## Work function and net spin moment per atom for films that contain cobalt

This table holds calculated work function and net spin moment per atom for 7 films that contain cobalt. The calculations used r2SCAN as implemented in the unnamed plane-wave code. Structures: relaxed with LDA before these calculations.

| crystal | crystal structure | film | work function (eV) | net moment per atom (μB) |
|---|---|---|---|---|
| Co2Pt3Ir(11-20) | – | 8 Å, Ir at the surface | 5.11 | 0.96 |
| Co2Ni2Pd(110) | I4mm | 5.3 Å | 4.78 | 1.18 |
| CoPt(11-20) | R-3m | 8.0 Å | 4.78 | 1.21 |
| Co2NiPt3(11-20) | – | 8 Å, Ni at the surface | 4.76 | 1.04 |
| FeCo2Pt3(11-20) | – | 8 Å, Fe at the surface | 4.75 | 1.38 |
| FeCo2Pt(010) | C2/m | 7.7 Å | 4.40 | 1.75 |
| Fe3CoB2(110) | Fmm2 | 3.5 Å | 4.15 | 1.43 |

Where the work function is larger, the net spin moment per atom is usually smaller. Compare CoPt(11-20) and Co2NiPt3(11-20): work function 4.78 eV against 4.76 eV, net spin moment per atom 1.21 μB against 1.04 μB. Despite the larger work function, CoPt(11-20) has the larger net spin moment per atom. Similar work function, different net spin moment per atom: Co2NiPt3(11-20) with 4.76 eV and 1.04 μB, FeCo2Pt3(11-20) with 4.75 eV and 1.38 μB. Fe3CoB2(110) sits at the bottom in work function with 4.15 eV. Co2Pt3Ir(11-20) sits at the top with 5.11 eV.